Listed are 12 crystals of the CsCl type with their elastic constant C11 and degree of spin polarisation near the Fermi level, as calculated by PBE in VASP 6.6.1.

```
crystal  C11 (GPa)  degree of spin polarisation (%)
MnCo        295.39                            82.65
MnRu        293.69                            66.68
MnFe        287.54                            50.56
HfMn        274.12                            74.95
MnRh        264.03                            80.16
FeRh        260.30                            79.56
HfCo        235.42                            12.81
CoSi        190.06                            57.83
TiCu        159.87                             4.82
FePd        118.73                            83.38
FePt        114.22                            80.01
MnCd         74.20                            61.59
```

No clear relation between the degree of spin polarisation near the Fermi level and the elastic constant C11 is found in this table.